Listed below are ionisation energy, minimum direct gap, electron affinity and surface energy for 8 films that contain barium. None of the values is measured, since all come from r2SCAN calculations in VASP 6.6.1.

| crystal | crystal structure | film | ionisation energy (eV) | minimum direct gap (eV) | electron affinity (eV) | surface energy (J/m²) |
|---|---|---|---|---|---|---|
| BaSrCa2Sb2O(100) | I4mm | 9.6 Å | 2.6 | 0.6 | 1.99 | 0.881 |
| Ba2CaMoO6(110) | Fm-3m | 8.8 Å | 5.3 | 2.2 | 3.11 | 1.063 |
| BaSrO2(11-20) | P-6m2 | 3.6 Å | 2.0 | 1.4 | 0.74 | 0.510 |
| Ba2SnPbO6(100) | I4/m | 11.8 Å | 6.2 | 0.7 | 5.56 | 1.092 |
| BaNa2S2(11-20) | P-3m1 | 6.8 Å | 4.4 | 2.6 | 1.84 | 0.601 |
| BaMo3Te3(0001) | P6_3/m | 4.6 Å | 4.8 | 1.1 | 3.67 | 0.635 |
| Ba2TaBiO6(010) | C2/m | 6.1 Å | 5.5 | 3.4 | 2.08 | 0.550 |
| Ba2Sr2P2O(100) | I4/mmm | 4.8 Å | 2.3 | 1.0 | 1.35 | 0.598 |

The data show a tendency for the surface energy and the electron affinity to move together. A crystal with a higher surface energy mostly has a larger electron affinity. One exception concerns BaNa2S2(11-20) and Ba2TaBiO6(010). Of the two, BaNa2S2(11-20) has the higher surface energy, at 0.601 J/m² compared with 0.550 J/m². Its electron affinity of 1.84 eV is nevertheless smaller than the 2.08 eV found for Ba2TaBiO6(010). Ba2SnPbO6(100) shows the highest surface energy in the table, with 1.092 J/m². BaSrO2(11-20) lies at the other end, with 0.510 J/m².